Listed are 17 films that contain germanium together with their band gap and electron affinity. The values were calculated in VASP 6.6.1 with HSE06. The calculations start from structures that had already been relaxed at the PBEsol level.

| crystal | crystal structure | film | band gap (eV) | electron affinity (eV) |
|---|---|---|---|---|
| SiGeO4(110) | I4_1md | 4.3 Å | 5.01 | 4.94 |
| TiGe2O6(001) | C2 | 5.8 Å | 4.20 | 4.09 |
| TiGeO4(001) | P2_1/c | 7.4 Å | 3.62 | 4.15 |
| Si4GeSn(010) | Cm | 4.0 Å, H-capped | 2.82 | 2.65 |
| MgGeN2(11-20) | P3m1 | 4.8 Å | 1.99 | 4.02 |
| Ge3TeSeS(010) | Cm | 4.0 Å | 1.54 | 3.72 |
| GePbSeS(100) | Pmn2_1 | 8.0 Å | 1.42 | 3.62 |
| Ge2SnS3(11-20) | P3m1 | 7.7 Å | 1.41 | 3.67 |
| GeSn4Te2S3(010) | R3m | 8.3 Å | 1.23 | 3.58 |
| Ge2SnSe3(11-20) | P3m1 | 8.0 Å | 1.15 | 3.90 |
| Ge3Te2S(010) | Cm | 8.1 Å | 1.14 | 3.91 |
| SiGe(010) | Imm2 | 12.9 Å, H-capped | 1.11 | 3.62 |
| GeSnTeS(11-20) | R3m | 8.2 Å | 1.10 | 3.79 |
| Ge2BiSbTe5(010) | Cm | 12.1 Å | 1.02 | 3.90 |
| Sc2GeTe3Se(010) | Imm2 | 8.7 Å | 0.87 | 3.84 |
| Ge3SnTe4(010) | Cm | 10.6 Å | 0.70 | 4.10 |
| HfPtGe(110) | half-Heusler | 10.8 Å | 0.33 | 4.13 |

No consistent relation between the band gap and the electron affinity can be seen in these data. At the upper end of the electron affinity values stands SiGeO4(110), with 4.94 eV. At the lower end stands Si4GeSn(010), with 2.65 eV.